This table covers 11 crystals of space group P3m1. Their formation energy and density of states near the Fermi level were calculated with PBEsol using Quantum ESPRESSO 7.5. Being fixed by the formula, the mean atomic mass is listed for reference and was not calculated.

| crystal | mean atomic mass (u) | formation energy (eV/atom) | DOS within 0.2 eV of the Fermi level (states/eV per atom) |
|---|---|---|---|
| SiGe2Sn3 | 88.2 | 0.1225 | 0.152 |
| B4AsN3 | 20.0 | -0.4348 | 0.194 |
| In2Cu2Au | 110.7 | -0.0924 | 0.255 |
| Al3CoAg | 49.5 | -0.2905 | 0.265 |
| Pb3C5 | 85.2 | 1.4365 | 0.304 |
| HfTi3Al2C2 | 50.0 | -0.7368 | 0.338 |
| Ta3Nb3CN2 | 95.7 | -0.8638 | 0.376 |
| TiTaNbN3 | 60.6 | -1.4354 | 0.415 |
| V3RuCN3 | 38.5 | -0.7571 | 0.554 |
| In4Ni3Au | 104.0 | 0.1311 | 0.667 |
| Ni2PCl | 46.0 | -0.1751 | 0.922 |

Between SiGe2Sn3, at 0.152 states/eV per atom, and Ni2PCl, at 0.922 states/eV per atom, lie all other densities of states near the Fermi level of the table. No clear relation between formation energy and density of states near the Fermi level appears in this table.